Table of calculated mean nearest-neighbour distance and density for crystals that contain tantalum

The table below lists the mean nearest-neighbour distance and density of 8 crystals that contain tantalum, calculated at the PBEsol level with VASP.

| crystal | structure | mean nearest-neighbour distance (Å) | density (g/cm³) |
|---|---|---|---|
| HfTa | P-3m1 | 2.99 | 15.2 |
| TaW4 | R-3m | 2.74 | 19.0 |
| Hf4TiTa5Si6 | P3 | 2.62 | 11.6 |
| Ta3NbV2AsP5 | Cm | 2.46 | 9.0 |
| HfTa3Se5O3 | Pmm2 | 2.21 | 8.4 |
| ScTaNO | P-6m2 | 2.20 | 9.9 |
| Ba5Ta2Nb2O15 | P-3m1 | 2.09 | 7.2 |
| TaNbO4F2 | Pmmm | 1.95 | 5.2 |

A higher density is mostly found in crystals whose mean nearest-neighbour distance is also larger. For HfTa and TaW4 the tendency does not hold. With 2.99 Å, the mean nearest-neighbour distance of HfTa is larger than the 2.74 Å of TaW4, yet its density, 15.2 g/cm³, is lower than 19.0 g/cm³.

The present calculations say nothing about whether all of these crystals can be made, and some have so far been described only on paper.